## Calculated volume per atom, elastic constant C44, elastic constant C11 and shear modulus, crystals of three elements

This entry records the volume per atom, elastic constant C44, elastic constant C11 and shear modulus of 10 crystals of three elements. The values came from PET-OMAD-S calculations run in UPET.

```
crystal,structure,volume per atom (Å³),C44 (GPa),C11 (GPa),shear modulus (GPa)
GaMo6Bi,Pm-3,15.9,90.24,421.40,110
Lu3InC,Pm-3m,21.1,58.26,192.60,66
MgSnN2,P3m1,14.0,49.82,221.51,60
GaIn5N6,P31m,14.8,50.80,219.02,58
ZnHgS2,P4/mmm,18.2,32.26,127.97,33
Ti4SeS7,R3m,18.8,28.22,85.71,28
Sn5Te4Se,I4/mmm,30.1,9.25,74.51,22
YAlAg2,Heusler,19.1,19.84,103.46,17
SnSiO4,I-4,17.8,21.03,45.45,16
CsLi3S2,P-3m1,31.2,5.69,15.43,4
```

Crystals with a higher shear modulus mostly had a higher elastic constant C44 as well. Against this tendency, the elastic constant C44 of Sn5Te4Se (9.25 GPa) was lower than that of SnSiO4 (21.03 GPa), even though Sn5Te4Se had the higher shear modulus (22 GPa against 16 GPa). The 3 crystals that contain sulfur had a mean shear modulus of 22 GPa. The others had a mean of 50 GPa.